**Crystals of space group P-6m2 that contain tin: density of states near the Fermi level, maximum zone-centre phonon frequency without LO shift and formation energy**

This entry covers 15 crystals of space group P-6m2 that contain tin. Their density of states near the Fermi level, maximum zone-centre phonon frequency without LO shift and formation energy were calculated with PBEsol, using the unnamed plane-wave code.

| crystal | DOS within 0.2 eV of the Fermi level (states/eV per atom) | max. phonon at Γ, no LO shift (cm⁻¹) | formation energy (eV/atom) |
|---|---|---|---|
| In2AuSn | 0.40 | 139 | -0.045 |
| InAu6Sn | 0.34 | 146 | -0.089 |
| Ag2AuSn | 0.29 | 158 | 0.055 |
| InAg6Sn | 0.30 | 167 | -0.056 |
| AgAu2Sn | 0.51 | 167 | -0.001 |
| InCuSn2 | 0.42 | 167 | 0.091 |
| SrGeSn | 0.44 | 181 | -0.459 |
| Cu3Pd3Sn2 | 0.41 | 222 | -0.291 |
| InCu6Sn | 0.30 | 227 | -0.014 |
| InCu2Sn | 0.33 | 228 | -0.025 |
| Cu2SnSb | 0.38 | 229 | -0.043 |
| InNi6Sn | 1.06 | 274 | -0.163 |
| Cu2PdSn | 0.46 | 282 | 0.082 |
| CaLiSn | 0.40 | 352 | -0.604 |
| Ti4InSnC2 | 0.37 | 639 | -0.800 |

These data show no clear trend of density of states near the Fermi level with maximum zone-centre phonon frequency without LO shift. Of all entries, InNi6Sn shows the highest density of states near the Fermi level (1.06 states/eV per atom). The lowest density of states near the Fermi level belongs to Ag2AuSn (0.29 states/eV per atom).